With PBE in GPAW 26.7.0, the mean nearest-neighbour distance and band gap were calculated for 20 films that contain sulfur. The table collects the results.

```
crystal,crystal structure,film,mean nearest-neighbour distance (Å),band gap (eV)
ZnS(110),zinc blende,3.8 Å,2.266,2.80
CsGaS2(001),C2/c,11.0 Å,2.601,2.65
Zn2SeS(11-20),R3m,3.9 Å,2.307,2.61
MgCdS2(11-20),P3m1,6.2 Å,2.436,2.54
Li4SiGeS6(010),Cm,5.9 Å,2.240,2.40
SiS2(110),I-42d,6.0 Å,2.061,2.26
KYS2(11-20),R-3m,6.1 Å,2.780,1.81
BaSeS(010),Cc,4.9 Å,2.523,1.67
BiS2(001),C2/m,4.4 Å,2.404,1.46
CuAgS(010),Cmcm,3.4 Å,2.234,1.19
Pb5Se4S(100),Immm,8.7 Å,2.850,1.11
Y2Se2S(11-20),P-6m2,4.4 Å,2.676,0.95
SnS(010),Pnma,10.1 Å,2.558,0.93
Sn2PbS3(10-10),P-3m1,7.2 Å,2.672,0.55
Pb6SeS5(100),C2/m,19.2 Å,2.871,0.18
Ti4CS(100),I-4m2,4.5 Å,2.156,0.00
AgBiS(010),Pnma,8.8 Å,2.496,0.00
CrCuS2(11-20),R3m,3.5 Å,2.251,0.00
YPbPS(110),P4/mmm,11.6 Å,2.810,0.00
NbPS(001),Immm,18.0 Å,2.468,0.00
```

Of all entries, Pb6SeS5(100) has the largest mean nearest-neighbour distance (2.871 Å) and SiS2(110) the smallest (2.061 Å). In this table, band gap and mean nearest-neighbour distance show no clear relation.